**Computed bulk modulus and basal-plane Drude plasma energy of crystals of space group P3m1**

For 15 crystals of space group P3m1, bulk modulus and basal-plane Drude plasma energy were calculated with r2SCAN in the unnamed plane-wave code. The table sums up what came out.

```
crystal   bulk modulus (GPa)  basal-plane Drude plasma energy (eV)
TaWMoN3                  370                                 5.721
NbMoCN                   329                                 3.592
TaNbN                    269                                 5.536
TaNbC                    252                                 3.244
AgPt2Ru                  219                                 5.922
HfRuN                    216                                 3.819
TaNbGe                   163                                 4.604
Al3CoRh                  155                                 5.463
TiNbB                    140                                 3.930
Al2CuRh                  139                                 6.409
Al3CuPt                  138                                 5.621
AlCuAg2                  113                                 7.203
GaCuAg                   106                                 8.793
Al3CuAg                  104                                 6.168
AgPdSnSb                  78                                 6.726
```

Sorting by basal-plane Drude plasma energy mostly sorts by bulk modulus in reverse: crystals with a higher basal-plane Drude plasma energy generally show a lower bulk modulus. TaWMoN3 and HfRuN are a case where it does not hold. TaWMoN3 has 5.721 eV for basal-plane Drude plasma energy and HfRuN has 3.819 eV, yet the bulk modulus of TaWMoN3 is higher, at 370 GPa against 216 GPa.

A further case is AgPt2Ru. With 5.922 eV, it has the higher basal-plane Drude plasma energy compared with 3.930 eV for TiNbB, yet its bulk modulus of 219 GPa is higher than the 140 GPa found for TiNbB. Taking the 4 crystals that contain nitrogen as one group, their mean bulk modulus is 296 GPa, while the rest of the table averages 146 GPa. TaNbN and Al3CuPt have nearly the same basal-plane Drude plasma energy (5.536 eV and 5.621 eV), but their values for bulk modulus differ clearly: 269 GPa against 138 GPa.